The table lists the density of states near the Fermi level, maximum zone-centre phonon frequency without LO shift, volume per atom and minimum optical phonon frequency of 15 crystals of space group P4/nmm, calculated with r2SCAN in the unnamed code.

```
crystal   DOS within 0.2 eV of the Fermi level (states/eV per atom)  max. phonon at Γ, no LO shift (cm⁻¹)  volume per atom (Å³)  min. optical phonon at Γ (cm⁻¹)
ZrSnTe                                                         0.21                                 211.1                24.552                               78
ZrCuSi2                                                        0.38                                 359.1                15.468                              142
LuTiSi                                                         0.79                                 308.9                19.379                               95
ThBiSe                                                         0.42                                 155.3                28.363                               53
ZrAg                                                           0.54                                 211.6                20.008                              125
AgPt                                                           0.77                                 179.2                16.122                               75
HfNbN                                                          0.45                                 527.4                14.053                              121
LiNiBC                                                         0.62                                1259.5                10.936                              −67
ThIr2Si2                                                       0.47                                 434.1                17.328                               78
HfAg                                                           0.52                                 165.1                19.314                              118
LiFeP                                                          0.48                                 420.8                13.128                              247
ZrIrP2                                                         0.41                                 376.6                15.993                               63
LiCdBi                                                         0.29                                 298.5                23.739                               34
LaRuC                                                          0.85                                 476.9                19.712                               41
ThSb2                                                          0.37                                 138.0                29.801                               48
```

As a rule, though with exceptions, the crystals with a higher maximum zone-centre phonon frequency without LO shift have a smaller volume per atom. The tendency does not hold for LiCdBi and HfAg. The maximum zone-centre phonon frequency without LO shift of LiCdBi is higher, 298.5 cm⁻¹ against 165.1 cm⁻¹, but its volume per atom, 23.739 Å³, is larger than that of HfAg, 19.314 Å³.

Phonon frequencies listed with a negative sign are imaginary. A structure that has such a mode is not stable in the form considered here.